I ran PBEsol calculations in GPAW 26.7.0 for 11 point defects in crystals that contain yttrium. The table gives their density of states near the Fermi level and defect formation energy.

```
crystal    crystal structure                                                               defect  DOS within 0.4 eV of the Fermi level (states/eV per atom)  defect formation energy (eV)
Y                        hcp                                     C interstitial, cell of 37 atoms                                                        1.6                        -0.540
YSe                   I4/mmm  Se vacancy, −2% biaxial strain in the (001) plane, cell of 31 atoms                                                        0.5                        -0.088
YCdPt                   I4mm                                         Cd vacancy, cell of 26 atoms                                                        0.4                         0.156
LaYSi                 I4/mmm                                          Y vacancy, cell of 29 atoms                                                        1.0                         0.436
LaYPt4Si4               Cmmm                    Si-on-Pt antisite (site 1 of 2), cell of 30 atoms                                                        0.4                         1.008
YRh2             cubic Laves                                          Y vacancy, cell of 23 atoms                                                        0.8                         1.035
YPt2Si2               P4/nmm                           Si vacancy (4-fold site), cell of 29 atoms                                                        0.5                         1.523
YGa2                  P6/mmm                                    Ga interstitial, cell of 25 atoms                                                        0.4                         1.950
YAs                rock salt                                     Y interstitial, cell of 33 atoms                                                        0.2                         3.870
YCI                        –                             Y-on-I antisite, sheet, cell of 24 atoms                                                        0.4                         4.615
YNbB4                   Pmmm                                         Nb vacancy, cell of 23 atoms                                                        0.2                         5.444
```

Defect formation energy and density of states near the Fermi level mostly move in opposite directions. Where the defect formation energy is higher, the density of states near the Fermi level is usually lower. Against this, the Y vacancy in YRh2 has a higher defect formation energy than the Cd vacancy in YCdPt (1.035 eV against 0.156 eV). Its density of states near the Fermi level, 0.8 states/eV per atom, is higher than that of the Cd vacancy in YCdPt, 0.4 states/eV per atom. The Nb vacancy in YNbB4 comes out with the highest defect formation energy, 5.444 eV. At the other end is the C interstitial in Y, with -0.540 eV.

These are neutral defects. The energies are given for atoms exchanged with the pure elements.